**Distance to the site's neighbours and maximum gap near the Fermi level of point defects in crystals that contain zinc**

Listed below are the distance to the site's neighbours and maximum gap near the Fermi level of 10 point defects in crystals that contain zinc. All values were obtained from r2SCAN+D4 calculations in the unnamed plane-wave code.

| crystal | crystal structure | defect | mean distance to neighbours (Å) | max. gap near the Fermi level (eV) |
|---|---|---|---|---|
| ZnAl2O4 | spinel | S-doped, cell of 28 atoms | 2.2179 | 3.6 |
| ZnSiN2 | Pna2_1 | Ag-doped, cell of 32 atoms | 2.2125 | 2.7 |
| ZnSe2O5 | Pbcn | N-doped, cell of 32 atoms | 1.8333 | 2.7 |
| MgZnCd2S4 | Pm | 6.25% Cl | 2.6640 | 2.2 |
| MgZnH4O4 | C2/m | Sb-doped, cell of 40 atoms | 2.3606 | 1.9 |
| CaZn3O4 | R3m | 6.25% F | 2.1733 | 1.4 |
| Zn3Cd2Se4S | R3m | In-doped, cell of 40 atoms | 2.6014 | 1.1 |
| Zn7TeSe2S4 | R3m | In-doped, cell of 42 atoms | 2.6978 | 0.5 |
| ZnInAsSe | R3m | Ga-doped, cell of 28 atoms | 2.6102 | 0.4 |
| HgZnTe2 | R3m | Al-doped, cell of 28 atoms | 2.6739 | 0.3 |

The distance to the site's neighbours tends to decrease as the maximum gap near the Fermi level increases: crystals whose maximum gap near the Fermi level is larger mostly have a smaller distance to the site's neighbours. S-doped ZnAl2O4 and CaZn3O4 with 6.25% F do not follow this trend. S-doped ZnAl2O4 has the larger maximum gap near the Fermi level (3.6 eV against 1.4 eV), but its distance to the site's neighbours is larger (2.2179 Å against 2.1733 Å). Of the crystals in the table, In-doped Zn7TeSe2S4 has the largest distance to the site's neighbours (2.6978 Å) and N-doped ZnSe2O5 the smallest distance to the site's neighbours (1.8333 Å).